Computed values for crystals of space group R-3: lattice parameter a and density

I calculated the lattice parameter a and density of 6 crystals of space group R-3 with rVV10, using VASP, and put the results in the table below. I didn't compute the mean atomic mass. It is simply worked out from the formula.

```
crystal   a (Å)  mean atomic mass (u)  density (g/cm³)
CrBr3    6.3948                 72.93              4.5
VCl3     6.0051                 39.32              2.9
CrCl3    6.0069                 39.59              3.0
MgAsSe3  6.6051                 67.23              4.4
CrI3     6.9504                108.17              5.2
FeBr3    6.4882                 73.89              4.5
```

The mean atomic mass and the lattice parameter a follow each other fairly well: a higher mean atomic mass mostly means a larger lattice parameter a, with some exceptions. It doesn't hold for every pair. For CrBr3 I get a mean atomic mass of 72.93 u and a lattice parameter a of 6.3948 Å, for MgAsSe3 a mean atomic mass of 67.23 u and a lattice parameter a of 6.6051 Å, so CrBr3 has the higher mean atomic mass but its lattice parameter a is smaller. I get the largest lattice parameter a for CrI3, 6.9504 Å, and the smallest lattice parameter a for VCl3, 6.0051 Å.